Change in volume per atom, substitution energy and distance to the site's neighbours for a set of point defects in crystals that contain boron

The table below lists the change in volume per atom, substitution energy and distance to the site's neighbours of 11 point defects in crystals that contain boron. I calculated all values with PET-MAD-S 1.6 in UPET.

| crystal | crystal structure | defect | change in volume (%) | substitution energy (eV) | mean distance to neighbours (Å) |
|---|---|---|---|---|---|
| TaB2 | P6/mmm | W-doped, cell of 24 atoms | -0.7 | 1.819 | 2.4204 |
| GaBAsP | R3m | Si-doped, −1.2% biaxial strain in the (0001) plane, cell of 28 atoms | -0.4 | 0.177 | 2.2559 |
| YB6 | Pm-3m | N-doped, cell of 56 atoms | -0.1 | 2.215 | 1.6305 |
| WB4 | Immm | C-doped, +1.5% biaxial strain in the (001) plane, cell of 40 atoms | -0.1 | 2.057 | 1.8746 |
| SrB6 | Pm-3m | La-doped, cell of 56 atoms | 0.1 | -0.768 | 3.0813 |
| B5As2P3 | Imm2 | Ge-doped, cell of 30 atoms | 1.1 | 2.131 | 2.0727 |
| Mo5SiB2 | I4/mcm | P-doped, cell of 32 atoms | 1.4 | 0.470 | 2.4083 |
| BAs | zinc blende | Bi-doped, cell of 54 atoms | 1.7 | 2.511 | 2.2566 |
| AlB2 | P6/mmm | P-doped, cell of 72 atoms | 2.0 | 2.617 | 1.8527 |
| YB4 | P4/mbm | P-doped, cell of 40 atoms | 2.2 | 3.583 | 1.8806 |
| BN | wurtzite | Ga-doped, cell of 72 atoms | 2.3 | 4.215 | 1.7971 |

I see a tendency for substitution energy and change in volume per atom to go up together, with some exceptions. Compare N-doped YB6 with P-doped Mo5SiB2: with substitution energy values of 2.215 eV and 0.470 eV, the substitution energy of N-doped YB6 is higher. Its change in volume per atom, however, is smaller, at -0.1 % against 1.4 %. The same happens with W-doped TaB2 and La-doped SrB6. Although the substitution energy of W-doped TaB2 is higher than that of La-doped SrB6 (1.819 eV and -0.768 eV), the change in volume per atom of W-doped TaB2 is smaller: -0.7 % compared with 0.1 %. The substitution energy ranges from -0.768 eV for La-doped SrB6 up to 4.215 eV for Ga-doped BN.